### Mean nearest-neighbour distance, work function and maximum atomic spin moment of films with (001) faces

For 15 films with (001) faces the mean nearest-neighbour distance, work function and maximum atomic spin moment were computed with PBE, using VASP, and the results are listed below.

\begin{tabular}{lrrrrr}
\hline
crystal & crystal structure & film & mean nearest-neighbour distance (Å) & work function (eV) & max. spin moment of an atom (μB) \\
\hline
Ni2Cu3(001) & Immm & 19.0 Å & 2.47 & 4.520 & 0.4 \\
Ti4Si3Sn(001) & – & 10 Å, Sn at the surface & 2.53 & 3.939 & 0.5 \\
Ni(001) & fcc & 8.8 Å & 2.45 & 4.904 & 0.7 \\
Ni3Pt(001) & C2/c & 7.3 Å & 2.48 & 5.087 & 0.8 \\
Ni3Pd2(001) & C2/m & 10.9 Å & 2.49 & 4.845 & 0.9 \\
NiPd(001) & Pmmn & 5.4 Å & 2.52 & 4.685 & 0.9 \\
CrMoSiGe(001) & P2\_1 & 4.8 Å & 2.44 & 4.455 & 1.6 \\
Co(001) & Fd-3m & 6.0 Å & 2.31 & 4.300 & 1.8 \\
Fe(001) & fcc & 7.0 Å & 2.46 & 4.684 & 2.7 \\
Fe2Ni3(001) & Immm & 19.0 Å & 2.47 & 4.444 & 2.7 \\
Fe2CoRh(001) & Cmcm & 8.3 Å & 2.46 & 4.786 & 3.1 \\
LiFeO2(001) & I4\_1/amd & 8.4 Å & 2.01 & 4.392 & 3.6 \\
FeNiCuO3(001) & – & 13 Å, Cu at the surface & 2.06 & 4.636 & 3.8 \\
MnO(001) & rock salt & 11.1 Å & 2.22 & 3.119 & 4.4 \\
GdYN2(001) & – & 10 Å, Y at the surface & 2.34 & 3.052 & 6.8 \\
\hline
\end{tabular}

GdYN2(001) has the largest maximum atomic spin moment, at 6.8 μB, while Ni2Cu3(001) has the smallest, at 0.4 μB. If you compare maximum atomic spin moments and mean nearest-neighbour distances, the crystals with the larger maximum atomic spin moments mostly have the smaller mean nearest-neighbour distances.

An example that does not fit is NiPd(001) against Ni2Cu3(001): 0.9 μB against 0.4 μB in maximum atomic spin moment, but 2.52 Å against 2.47 Å in mean nearest-neighbour distance, so the mean nearest-neighbour distance of NiPd(001) is larger. The mean maximum atomic spin moment is 3.9 μB for the 3 crystals that contain oxygen and 1.9 μB for all the others.